Change in volume per atom and density of states near the Fermi level for a set of point defects in crystals that contain niobium

The following table gives change in volume per atom and density of states near the Fermi level for each of 11 point defects in crystals that contain niobium, as calculated at the r2SCAN level in VASP.

| crystal | crystal structure | defect | change in volume (%) | DOS within 0.4 eV of the Fermi level (states/eV per atom) |
|---|---|---|---|---|
| NbW2Mo3C6 | P3m1 | 5.56% B | 0.514 | 0.3 |
| NbS | WC type | 12.5% Ta | −0.193 | 0.6 |
| NbRu3 | Cu3Au type | 4.17% Co | −0.725 | 1.1 |
| TaNb4N5 | P-6m2 | 20% C | 1.072 | 0.3 |
| NbO | Pm-3m | 16.7% W | −1.146 | 0.5 |
| TaNb3As2P2 | C2 | 12.5% Se | 0.633 | 0.3 |
| NbCr2 | cubic Laves | Zr-doped, cell of 24 atoms | 1.030 | 1.0 |
| TaNb3V2N6 | P3m1 | 16.7% W | −0.520 | 0.2 |
| NbMo | CsCl type | 12.5% Hf | 0.876 | 0.8 |
| TaNbCN | P3m1 | 25% F | 1.699 | 0.4 |
| Ti3NbSi2Ge2 | Pmmm | 12.5% Al | 0.082 | 0.6 |

In this table, the density of states near the Fermi level and the change in volume per atom show no clear relation to each other. The largest change in volume per atom in the table belongs to TaNbCN with 25% F, at 1.699 %, and the smallest to NbO with 16.7% W, at −1.146 %.